### Crystals that contain beryllium: volume per atom and density

The volume per atom and density listed here for 6 crystals that contain beryllium are calculated values (LAK, VASP). The mean atomic mass is not a calculated result but follows from the formula.

| crystal | volume per atom (Å³) | density (g/cm³) | mean atomic mass (u) |
|---|---|---|---|
| BeS (zinc blende) | 14.64 | 2.33 | 20.5 |
| Be3CdSeS3 (Amm2) | 18.34 | 3.56 | 39.3 |
| BeSe (zinc blende) | 17.58 | 4.15 | 44.0 |
| Be3CdSe4 (P-43m) | 20.57 | 4.59 | 56.9 |
| BeTe (zinc blende) | 23.38 | 4.85 | 68.3 |
| BeCd3Se4 (P-43m) | 26.72 | 5.14 | 82.8 |

Every crystal holds the same rank in mean atomic mass as in density. Going down the group in BeS 2.33 g/cm³, BeSe 4.15 g/cm³, BeTe 4.85 g/cm³, each substitution increases the density.